The following table gives calculated values of band gap, volume per atom and density for 10 crystals of space group Pmn2_1. The calculations were carried out in VASP 6.6.1 at the rev-vdW-DF2 level. The mean atomic mass is included for comparison. It follows from the formula and is not an outcome of the calculations.

| crystal | band gap (eV) | volume per atom (Å³) | mean atomic mass (u) | density (g/cm³) |
|---|---|---|---|---|
| Al2NCl | 1.00 | 16.95 | 25.9 | 2.5 |
| CrTeO6 | 0.00 | 11.39 | 34.4 | 5.0 |
| Ga2NCl | 1.68 | 17.79 | 47.2 | 4.4 |
| In2NCl | 0.81 | 21.80 | 69.8 | 5.3 |
| WSnS4 | 0.00 | 21.51 | 71.8 | 5.5 |
| CdSnTeSe | 0.18 | 29.90 | 109.4 | 6.1 |
| GeSnTe2 | 0.00 | 29.96 | 111.6 | 6.2 |
| Tl2NCl | 0.58 | 24.02 | 114.6 | 7.9 |
| HgSnTeS | 0.00 | 30.72 | 119.7 | 6.5 |
| WMoTe4 | 0.00 | 25.88 | 131.7 | 8.5 |

The mean atomic mass and the volume per atom broadly rise together: crystals whose mean atomic mass is higher usually also have a larger volume per atom. Not all crystals follow the trend, as Tl2NCl and CdSnTeSe show. The mean atomic mass is higher for Tl2NCl (114.6 u versus 109.4 u), but the volume per atom of Tl2NCl, 24.02 Å³, is smaller than that of CdSnTeSe, 29.90 Å³. When one element is exchanged for the next one down its group, as in Al2NCl 16.95 Å³, Ga2NCl 17.79 Å³, In2NCl 21.80 Å³, Tl2NCl 24.02 Å³, the volume per atom increases at each step.